The volume per atom and density of 13 crystals that contain tin were calculated with rev-vdW-DF2 in VASP 6.6.1 and are tabulated below.

\begin{tabular}{lrrr}
\hline
crystal & structure & volume per atom (Å³) & density (g/cm³) \\
\hline
V2PtSnSe8 & P3m1 & 22.083 & 6.56 \\
GeSnF4 & P4/nmm & 15.227 & 4.86 \\
WSnS4 & P-6m2 & 20.057 & 5.94 \\
ZnCu2SnO4 & I4mm & 14.550 & 5.35 \\
SiSnP2 & R3m & 25.649 & 3.38 \\
Sn4Te7S & P3m1 & 30.755 & 6.30 \\
CdCuSnO3 & P4mm & 13.460 & 7.05 \\
Sn2Bi2Te5 & R3m & 34.435 & 6.93 \\
Sn2SO & P-4m2 & 22.090 & 5.36 \\
Hg2SnTe2Se & P3m1 & 27.804 & 8.50 \\
SiGeSn2 & R3m & 28.641 & 4.90 \\
WSnS4 & P2/m & 21.060 & 5.66 \\
CdSnTeSe & Pm & 27.955 & 6.50 \\
\hline
\end{tabular}

Among these crystals the density is highest for Hg2SnTe2Se (8.50 g/cm³) and lowest for SiSnP2 (3.38 g/cm³). No consistent connection between volume per atom and density appears in the table. A crystal's density follows from two quantities, the mean atomic mass and the volume per atom. Dividing the first, in u, by the second, in Å³, and multiplying by 1.6605 gives the density in g/cm³. The density averages 7.19 g/cm³ among the 3 crystals that contain selenium and 5.57 g/cm³ among the rest. Some of these crystals exist only on paper, and calculations of this kind cannot show whether all of them can be made.